### How crystals that contain tin compare in band gaps

For 10 crystals that contain tin, we calculated the band gaps with PBE, using CP2K, and gathered the results in the table. These calculations start from structures that had already been relaxed with another method, PBEsol. The mean atomic mass is not a calculated result. It follows directly from each crystal's formula.

| crystal | band gap (eV) | mean atomic mass (u) |
|---|---|---|
| SnC2O6 (C222) | 2.559 | 26.5 |
| Hf4Si2GeSnO16 (P-4m2) | 3.810 | 50.7 |
| Sr3HfSnO7 (I4mm) | 3.069 | 56.0 |
| HfSnO3 (Pnma) | 2.377 | 69.0 |
| NaSn2 (Fmmm) | 0.000 | 86.8 |
| CoSn2 (I4/mcm) | 0.000 | 98.8 |
| PtSn3P2 (P1) | 0.000 | 102.2 |
| CuAuSn2 (P-6m2) | 0.000 | 124.5 |
| Zr2AuIrSn2 (R3m) | 1.251 | 134.8 |
| Ta3Sn (P6_3/mmc) | 0.000 | 165.4 |

The band gap generally moves against the mean atomic mass. Crystals with a higher mean atomic mass mostly show a smaller band gap, even if not all of them do. Not every crystal fits. Zr2AuIrSn2 has a mean atomic mass of 134.8 u and NaSn2 one of 86.8 u, so the mean atomic mass of Zr2AuIrSn2 is higher. Yet the band gap of Zr2AuIrSn2 is larger: 1.251 eV against 0.000 eV. Among the 4 crystals that contain oxygen, the mean band gap is 2.954 eV. The remaining crystals average 0.208 eV.